We calculated the minimum direct gaps of 10 crystals that contain nitrogen with PBEsol+D3 in SIESTA. The results are collected in the table below. The structures used here are not relaxed with the same method. They were relaxed earlier with PBE. The mean atomic mass follows from the chemical formula alone, so it is not a calculated result.

```
crystal      structure  mean atomic mass (u)  minimum direct gap (eV)
Ba6GaN5       P6_3/mcm                  80.3                     0.25
Sr6GaN5       P6_3/mcm                  55.5                     0.54
InAlN2             R3m                  42.5                     0.85
Mg2GeSnN4           Pc                  37.0                     1.71
AlGa5N6           P31m                  38.3                     2.11
AlGa2N3             Cm                  34.7                     2.46
Si3N4            Fd-3m                  20.0                     3.17
Al5GaN6           P31m                  24.1                     3.69
AlN        zinc blende                  20.5                     4.09
Si3N4           P6_3/m                  20.0                     4.17
```

The minimum direct gap is largest for Si3N4 (P6_3/m), at 4.17 eV, and smallest for Ba6GaN5, at 0.25 eV. The mean atomic mass and the minimum direct gap tend to move in opposite directions: a higher mean atomic mass usually goes with a smaller minimum direct gap. The tendency does not hold for AlN and Si3N4 (Fd-3m). For AlN, the mean atomic mass is 20.5 u and the minimum direct gap is 4.09 eV. For Si3N4 (Fd-3m), they are 20.0 u and 3.17 eV. So AlN has the higher mean atomic mass but the larger minimum direct gap.